Defect formation energy, maximum shift of a host atom and outward shift of the neighbours across point defects in crystals that contain gallium

The table below lists defect formation energy, maximum shift of a host atom and outward shift of the neighbours for 8 point defects in crystals that contain gallium. These are calculated values, obtained with MACE-MPA-0 using MACE.

```
crystal     crystal structure                                                                                 defect  defect formation energy (eV)  max. shift of a host atom (Å)  mean outward shift of neighbours (Å)
AlGaSbAs                   Pm                                   Al vacancy (next to 3 As and 1 Sb), cell of 31 atoms                          1.96                           0.47                                  -0.2
Al2Ga3InP6               P3m1                                              P vacancy (site 3 of 6), cell of 35 atoms                          2.94                           0.39                                  -0.3
AlGa2As3                   Cm  Ga vacancy (site 1 of 2), −1.6% biaxial strain in the (10-10) plane, cell of 23 atoms                          2.56                           0.32                                  -0.3
ZnAl2Ga2Pt                R3m                                             Ga vacancy (4-fold site), cell of 23 atoms                          1.17                           0.18                                  -0.1
GaInS3                    R3c                                                    Ga-on-In antisite, cell of 40 atoms                          0.19                           0.14                                  -0.1
ZnGa4CdO8               F-43m                                                    Zn-on-Ga antisite, cell of 28 atoms                          2.35                           0.13                                   0.1
MgGa2GeN4                 I-4                                      Ge-on-Ga antisite (site 1 of 2), cell of 40 atoms                          0.99                           0.07                                  -0.1
AlGa3As2P2               P3m1                                      Ga-on-As antisite (site 2 of 2), cell of 32 atoms                          1.37                           0.07                                   0.0
```

The 5 crystals that contain aluminium have a mean maximum shift of a host atom of 0.29 Å, while the rest average 0.11 Å. If you compare outward shifts of the neighbours and maximum shifts of a host atom, the crystals with the larger outward shifts of the neighbours mostly have the smaller maximum shifts of a host atom. The Al vacancy in AlGaSbAs and the Ga vacancy in AlGa2As3 are a case where the trend breaks. Although the Al vacancy in AlGaSbAs has the larger outward shift of the neighbours, at -0.2 Å versus -0.3 Å, its maximum shift of a host atom is larger, at 0.47 Å versus 0.32 Å. Atoms are exchanged with the pure elements in these defect energies, and all defects are neutral.